Calculated minimum direct gap, electron affinity and mean nearest-neighbour distance for films with (110) faces that contain nitrogen

The minimum direct gap, electron affinity and mean nearest-neighbour distance given here for 13 films with (110) faces that contain nitrogen are results of PBE calculations carried out with VASP.

\begin{tabular}{lrrrrr}
\hline
crystal & crystal structure & film & minimum direct gap (eV) & electron affinity (eV) & mean nearest-neighbour distance (Å) \\
\hline
YSc2AlIn2N6(110) & – & 10 Å, Al at the surface & 0.5 & 3.920 & 2.12 \\
Sc2Al2InN5(110) & C2/m & 5.9 Å & 0.6 & 3.007 & 1.93 \\
GaN(110) & zinc blende & 9.6 Å & 1.5 & 4.306 & 1.92 \\
Sc4InN5(110) & I4/mmm & 6.8 Å & 1.0 & 2.804 & 2.21 \\
Sc2InN3(110) & I4/mmm & 6.9 Å & 1.1 & 2.970 & 2.22 \\
BN(110) & zinc blende & 7.7 Å & 3.1 & 4.135 & 1.52 \\
ScAlN2(110) & P4/mmm & 8.7 Å & 1.4 & 2.258 & 2.08 \\
LiZnN(110) & half-Heusler & 7.0 Å & 0.5 & 2.376 & 2.00 \\
Ca3BN3(110) & P4/mmm & 12.6 Å & 0.8 & 2.018 & 1.90 \\
Al2B5N7(110) & – & 9 Å, Al at the surface & 0.2 & 2.622 & 1.60 \\
Al2Ga3N5(110) & – & 8 Å, Al at the surface & 1.8 & 3.889 & 1.89 \\
NaLiSi4N6(110) & – & 9 Å, Na at the surface & 3.4 & 1.192 & 1.79 \\
AlN(110) & zinc blende & 14.0 Å & 2.8 & 2.957 & 1.87 \\
\hline
\end{tabular}

Sorting by the electron affinity does not bring the minimum direct gap into any recognisable order. The electron affinity ranges from 1.192 eV for NaLiSi4N6(110) to 4.306 eV for GaN(110). For YSc2AlIn2N6(110) and Al2Ga3N5(110), the electron affinity is almost the same (3.920 eV, 3.889 eV), whereas the minimum direct gap is clearly different (0.5 eV, 1.8 eV).